**Band gap, effective electron mass and effective hole mass of crystals of space group P-3m1**

I ran LDA calculations in GPAW 26.7.0 for 7 crystals of space group P-3m1. The table gives their band gap, effective electron mass and effective hole mass. Before these calculations, the structures were relaxed with PBE+D3(BJ).

```
crystal   band gap (eV)  electron mass (mₑ)  hole mass (mₑ)
In2SeS             0.37                0.08            0.12
ZrHf3S8            0.59                0.52            0.72
TiSn2S6            0.30                0.86            0.89
HfSn4S10           0.86                0.47            0.92
Mo2TeSe3           0.39                0.66            1.01
Mg4H2O5            4.33                0.40            1.06
Y2SeS2             1.34                0.89            1.32
```

Crystals with a larger effective hole mass mostly have a larger band gap as well. It is a tendency, not a strict rule. Against this, TiSn2S6 has a larger effective hole mass than In2SeS (0.89 mₑ against 0.12 mₑ). Its band gap, 0.30 eV, is smaller than that of In2SeS, 0.37 eV. Mg4H2O5 has the largest band gap in the table, at 4.33 eV. TiSn2S6 has the smallest, at 0.30 eV.